### Net spin moment per atom and Fermi velocity of crystals of three elements

For 15 crystals of three elements, the table gives the net spin moment per atom and Fermi velocity, as calculated with LDA in CP2K. Structural relaxation was done separately, with PBE.

```
crystal                net moment per atom (μB)  mean Fermi velocity (×10⁵ m/s)
MnCrTe2 (P-3m1)                             1.9                           3.996
FeCo2Ge (Heusler)                           1.4                           3.339
ZnFeCo2 (P4/mmm)                            1.3                           2.677
TiMnCo2 (Heusler)                           1.3                           2.988
Fe2TeSe (P-6m2)                             1.2                           2.654
MnNi2Ge (Heusler)                           1.0                           4.205
MgFeO2 (R-3m)                               1.0                           1.917
CrGeTe2 (P-3m1)                             1.0                           4.896
Mn2NCl (P3m1)                               0.9                           1.820
VCo2Sn (Heusler)                            0.7                           1.623
TiCo2Sn (Heusler)                           0.5                           3.021
CrMoC2 (R-3m)                               0.4                           3.691
AlCoNi (half-Heusler)                       0.4                           1.747
GaCo2Sn (P4/mmm)                            0.4                           4.315
Al2CoAg (P4/mmm)                            0.1                           6.054
```

- Range of the Fermi velocity: from 1.623 ×10⁵ m/s for VCo2Sn to 6.054 ×10⁵ m/s for Al2CoAg.
- Sorting by net spin moment per atom gives no clear order in the Fermi velocity.
- For the 3 crystals that contain chromium, the Fermi velocity averages 4.194 ×10⁵ m/s. For the remaining crystals it averages 3.030 ×10⁵ m/s.